Data on point defects in crystals that contain silver: change in volume per atom, distance to the site's neighbours and density of states near the Fermi level

Listed here are 14 point defects in crystals that contain silver together with their change in volume per atom, distance to the site's neighbours and density of states near the Fermi level, which were computed with r2SCAN using VASP.

```
crystal	crystal structure	defect	change in volume (%)	mean distance to neighbours (Å)	DOS within 0.4 eV of the Fermi level (states/eV per atom)
MgAg	CsCl type	In-doped, cell of 32 atoms	0.54	2.901	0.266
Ag2F	CdI2 type	Au-doped, cell of 27 atoms	0.41	2.726	0.110
Cu2AgSn	P-6m2	Ge-doped, cell of 32 atoms	-1.29	2.502	0.401
CsAgF3	I4/mcm	8.33% O	0.01	2.019	0.445
RbIn6Ag4	P-6m2	25% Hg	3.65	3.015	0.331
Ag	hcp	Ge-doped, cell of 36 atoms	-0.28	2.904	0.266
AlAg4	R-3m	25% In	8.97	3.021	0.283
SrAg2	Imma	25% La	-1.03	3.552	0.489
TiAg	P4/nmm	25% In	3.08	2.964	0.604
Al3Ag	Cmmm	Cu-doped, cell of 32 atoms	-1.27	2.784	0.342
AgAu3	Cu3Au type	Cd-doped, cell of 32 atoms	0.44	2.929	0.279
AgSnSe2	R-3m	25% Ti	-1.81	2.658	0.277
InAg3	C2/m	25% Pb	3.24	3.179	0.278
LaAl3Ag	I4mm	Si-doped, cell of 45 atoms	-0.52	2.617	0.277
```

Among the entries, TiAg with 25% In has the highest density of states near the Fermi level at 0.604 states/eV per atom, while Au-doped Ag2F has the lowest, at 0.110 states/eV per atom. Across these entries, the density of states near the Fermi level does not follow the distance to the site's neighbours in any recognizable way. Although the distance to the site's neighbours of RbIn6Ag4 with 25% Hg (3.015 Å) is almost equal to that of TiAg with 25% In (2.964 Å), their densities of states near the Fermi level differ markedly, at 0.331 states/eV per atom and 0.604 states/eV per atom.